Band gaps of crystals that contain hafnium

The table gives the band gaps calculated for 11 crystals that contain hafnium. The calculations were performed with GPAW at the GLLB-SC level. The crystal structures had been relaxed beforehand with r2SCAN+D3(BJ). Unlike the other columns, the mean atomic mass is determined by the composition alone and was not calculated.

| crystal | band gap (eV) | mean atomic mass (u) |
|---|---|---|
| Hf2Se3S (P-3m1) | 1.298 | 104.33 |
| Zr4HfPtS12 (C2/m) | 1.871 | 62.40 |
| HfSeS (C2/m) | 1.367 | 96.51 |
| HfPtS4 (C2/m) | 1.099 | 83.64 |
| HfSn2S6 (P-3m1) | 2.282 | 67.59 |
| HfS2 (CdI2 type) | 2.091 | 80.87 |
| ZrHf4Se10 (C2/m) | 1.147 | 106.33 |
| ZrHf4S10 (C2/m) | 2.024 | 75.05 |
| ZrHf2SeS5 (P3m1) | 1.325 | 76.39 |
| ZrHfS4 (C2/m) | 1.970 | 66.33 |
| ZrHf4Se10 (P-3m1) | 1.072 | 106.33 |

The largest band gap in the table is found for HfSn2S6 (2.282 eV), and the smallest for ZrHf4Se10 (P-3m1) (1.072 eV). A higher mean atomic mass is generally accompanied by a smaller band gap, although the trend is not strict. An exception is found for HfS2 and Zr4HfPtS12. The mean atomic mass of HfS2 is higher (80.87 u against 62.40 u), yet its band gap is larger (2.091 eV against 1.871 eV). The mean atomic mass of ZrHf4S10 and ZrHf2SeS5 is almost the same (75.05 u and 76.39 u), but their band gap differs clearly (2.024 eV and 1.325 eV). The 5 crystals that contain selenium have a mean band gap of 1.242 eV, compared with 1.889 eV for the others.